# Computed lattice parameter b, lattice parameter a and band gap across crystals of space group Fmmm that contain nitrogen

Calculated with PBE in VASP, the lattice parameter b, lattice parameter a and band gap of 7 crystals of space group Fmmm that contain nitrogen are collected in the table below. Measured band gaps are usually larger than those from PBE.

```
crystal    b (Å)  a (Å)  band gap (eV)
TiTaN2O     7.69   7.49           0.00
TaAlN2O     7.84   7.67           0.00
LaTaN2O     8.06   7.95           0.68
TaSbN2O     8.15   7.78           0.37
Sc2GaInN4   9.04   6.42           1.44
Sc3InN4     9.18   6.44           0.71
YScIn2N4    9.54   6.66           1.17
```

Averaged over the 3 crystals that contain indium, the band gap is 1.11 eV, against 0.26 eV for the rest. Crystals with a larger lattice parameter b mostly have a larger band gap as well, though not in every case. One exception: TaSbN2O has the larger lattice parameter b (8.15 Å against 8.06 Å for LaTaN2O), yet its band gap (0.37 eV) is smaller than that of LaTaN2O (0.68 eV).